## Defect formation energy, maximum shift of a host atom and gap between filled and empty levels for a set of point defects in crystals that contain indium

Each row gives one of 11 point defects in crystals that contain indium. The columns hold the defect formation energy, maximum shift of a host atom and gap between filled and empty levels, as calculated with r2SCAN+D4 in the unnamed code.

| crystal | crystal structure | defect | defect formation energy (eV) | max. shift of a host atom (Å) | gap between filled and empty levels (eV) |
|---|---|---|---|---|---|
| In4TeSe2S | P3m1 | Se-on-Te antisite (site 2 of 2), cell of 48 atoms | -0.617 | 0.1 | 0.6 |
| AlGaIn2O6 | P-6m2 | Ga-on-In antisite, cell of 30 atoms | -0.251 | 0.1 | 2.5 |
| Ga5InN6 | P3m1 | N vacancy (site 2 of 6), cell of 47 atoms | 1.689 | 0.2 | 0.0 |
| GaIn3TeSe3 | P3m1 | In-on-Ga antisite, cell of 32 atoms | 0.053 | 0.2 | 0.9 |
| GaInP2 | P3m1 | P-on-In antisite, cell of 36 atoms | 2.126 | 0.3 | 0.3 |
| In4Te2SeS | P3m1 | Te vacancy (site 1 of 2), cell of 31 atoms | 2.109 | 0.3 | 0.5 |
| Ga4In3As2P5 | Cm | P vacancy (site 3 of 5), cell of 27 atoms | 2.985 | 0.5 | 0.0 |
| Ga3InS4 | P3m1 | Ga vacancy (site 1 of 3), cell of 31 atoms | 3.691 | 0.7 | 0.0 |
| In5BN6 | Cm | N interstitial, cell of 37 atoms | 2.057 | 0.8 | 0.0 |
| In4PN3 | P-43m | P interstitial, cell of 33 atoms | 1.756 | 1.2 | 0.0 |
| Ga3In2P3S3 | Pmm2 | S interstitial, cell of 34 atoms | 0.624 | 1.4 | 1.8 |

Sorting by defect formation energy roughly sorts by gap between filled and empty levels in the opposite direction. The match is not exact. The P-on-In antisite in GaInP2 and the N vacancy in Ga5InN6 do not fit the tendency. The defect formation energy is 2.126 eV for the P-on-In antisite in GaInP2 and 1.689 eV for the N vacancy in Ga5InN6. The gap between filled and empty levels is 0.3 eV for the P-on-In antisite in GaInP2 and 0.0 eV for the N vacancy in Ga5InN6, so the gap between filled and empty levels of the P-on-In antisite in GaInP2 is larger. One more exception comes from the Te vacancy in In4Te2SeS and the P interstitial in In4PN3. Although the defect formation energy of the Te vacancy in In4Te2SeS is higher at 2.109 eV, compared with 1.756 eV for the P interstitial in In4PN3, the gap between filled and empty levels of the Te vacancy in In4Te2SeS is larger at 0.5 eV, compared with 0.0 eV for the P interstitial in In4PN3. Split the table into the 3 crystals that contain nitrogen and the rest. The mean gap between filled and empty levels is 0.0 eV for the first group and 0.8 eV for the second.

Each defect is neutral. The pure elements serve as the source and sink of atoms in the energies.